Distance to the site's neighbours and change in volume per atom of point defects in crystals that contain selenium

The following table gives distance to the site's neighbours and change in volume per atom for 7 point defects in crystals that contain selenium, as calculated by VASP at the PBE level.

| crystal | crystal structure | defect | mean distance to neighbours (Å) | change in volume (%) |
|---|---|---|---|---|
| In2SeS2 | C2 | 25% Br | 3.17 | 10.008 |
| ZnCdSeS | P3m1 | 12.5% In | 2.66 | 2.642 |
| SnSe2 | I4_1/amd | Al-doped, cell of 24 atoms | 2.61 | -2.955 |
| MgZnSe2 | P6_3mc | 12.5% Cu | 2.47 | -0.593 |
| MgZn2SeS2 | P3m1 | As-doped, +1.5% biaxial strain in the (0001) plane, cell of 24 atoms | 2.46 | 0.620 |
| GaAgSe2 | I-42d | 12.5% Cd | 2.72 | 1.816 |
| Mg2Hg2SeS3 | P3m1 | 25% Al | 2.43 | -2.188 |

In most cases, the larger the distance to the site's neighbours, the larger the change in volume per atom. Al-doped SnSe2 departs from the tendency relative to As-doped MgZn2SeS2: distance to the site's neighbours 2.61 Å against 2.46 Å, change in volume per atom -2.955 % against 0.620 %. Its change in volume per atom is thus smaller although its distance to the site's neighbours is larger. Among the crystals listed, distance to the site's neighbours is largest for In2SeS2 with 25% Br and smallest for Mg2Hg2SeS3 with 25% Al, with 3.17 Å and 2.43 Å respectively. The 3 crystals that contain magnesium have a mean distance to the site's neighbours of 2.45 Å. For the others, the mean is 2.79 Å.